## Table of mean nearest-neighbour distance, electron affinity and band gap for films with (111) faces

Each row is one of 7 films with (111) faces. The columns give the mean nearest-neighbour distance, electron affinity and band gap. These are calculated values (PBE, CP2K).

```
crystal        crystal structure                    film  mean nearest-neighbour distance (Å)  electron affinity (eV)  band gap (eV)
CeO2(111)               fluorite                   9.3 Å                                 2.35                     4.5          1.748
CaICl(111)                     –   8 Å, I at the surface                                 3.00                     3.0          4.245
CaClF(111)                     –   8 Å, F at the surface                                 2.80                     1.6          4.602
K2PtBr6(111)               Fm-3m                  17.3 Å                                 2.75                     5.0          1.263
Cs2TeCl6(111)              Fm-3m                   6.2 Å                                 2.83                     3.5          2.737
CaF2(111)               fluorite                   9.4 Å                                 2.39                     1.3          6.678
CaBrCl(111)                    –  8 Å, Br at the surface                                 2.94                     2.8          4.942
```

Compare the band gap and electron affinity columns. Mostly, where the band gap is larger, the electron affinity is smaller. Compare CaBrCl(111) (band gap 4.942 eV, electron affinity 2.8 eV) with CaClF(111) (band gap 4.602 eV, electron affinity 1.6 eV). CaBrCl(111) has the larger band gap, yet the larger electron affinity. Take the 4 crystals that contain calcium. On average, their electron affinity is 2.2 eV. The other crystals average 4.3 eV. CaF2(111) has the smallest electron affinity of all entries. K2PtBr6(111) has the largest electron affinity.